Values of Poisson's ratio, mean nearest-neighbour distance, band gap and shear modulus for crystals that contain arsenic

Listed are 12 crystals that contain arsenic with their Poisson's ratio, mean nearest-neighbour distance, band gap and shear modulus, each calculated with PBE+D3(BJ) in CP2K.

| crystal | structure | Poisson's ratio | mean nearest-neighbour distance (Å) | band gap (eV) | shear modulus (GPa) |
|---|---|---|---|---|---|
| In3As2N | I-4m2 | 0.33 | 2.4515 | 0.0 | 27 |
| Ga2In2Sb3As | R3m | 0.30 | 2.6647 | 0.0 | 22 |
| Al5As3P2 | R3m | 0.26 | 2.4001 | 1.4 | 44 |
| InAs | rock salt | 0.32 | 2.8406 | 0.0 | 29 |
| Al3Ga3Sb3As2P | P31m | 0.26 | 2.4793 | 0.2 | 36 |
| SrAgAs | P6_3/mmc | 0.23 | 2.8520 | 0.0 | 35 |
| AlBAs2 | P-4m2 | 0.22 | 2.2187 | 0.7 | 64 |
| Al3As2P | I-4m2 | 0.26 | 2.4165 | 1.5 | 44 |
| Sn2AsP | P4/mmm | 0.27 | 2.8309 | 0.0 | 41 |
| GaInSbAs | R3m | 0.30 | 2.6223 | 0.0 | 23 |
| CdSnAs2 | R-3m | 0.31 | 2.8357 | 0.0 | 30 |
| InBAs2 | P-4m2 | 0.27 | 2.2832 | 0.0 | 42 |

Where the shear modulus is higher, the Poisson's ratio is mostly lower. The tendency does not hold for InBAs2 and SrAgAs: the shear modulus of InBAs2 is higher (42 GPa against 35 GPa), but its Poisson's ratio, 0.27, is higher than that of SrAgAs, 0.23. The Poisson's ratio ranges from 0.22 for AlBAs2 to 0.33 for In3As2N. For the 5 crystals that contain indium, the Poisson's ratio averages 0.30. The remaining crystals average 0.26.

PBE+D3(BJ) usually gives band gaps smaller than those measured.